Listed: volume per atom, density and band gap of 6 crystals that contain selenium, computed with vdW-DF-cx in SIESTA 5.4.2. The mean atomic mass is given by the chemical formula alone and was not calculated.

```
crystal   structure  volume per atom (Å³)  density (g/cm³)  band gap (eV)  mean atomic mass (u)
RbK3SeS4        R3m                31.282              2.4           1.36                    46
SnSeS        P6_3mc                24.389              5.2           0.37                    77
Ta2SeS4        C2/m                19.796              6.8           0.00                    81
ZrSe2      fluorite                23.662              5.8           0.00                    83
WSeS         P6_3mc                19.146              8.5           0.90                    98
PbSe      CsCl type                26.447              9.0           0.00                   143
```

- A higher mean atomic mass mostly goes with a higher density here.
- Against this trend, the density of ZrSe2 (5.8 g/cm³) is lower than that of Ta2SeS4 (6.8 g/cm³), even though the mean atomic mass of ZrSe2 (83 u) is higher than that of Ta2SeS4 (81 u).
- Although the atoms of ZrSe2 are heavier than those of Ta2SeS4, ZrSe2 is the less dense. The reason is the volume per atom: 23.662 Å³ against 19.796 Å³. Density being mass over volume per atom, the larger volume outweighs the heavier atoms.
- Of all entries, PbSe has the highest density (9.0 g/cm³) and RbK3SeS4 the lowest (2.4 g/cm³).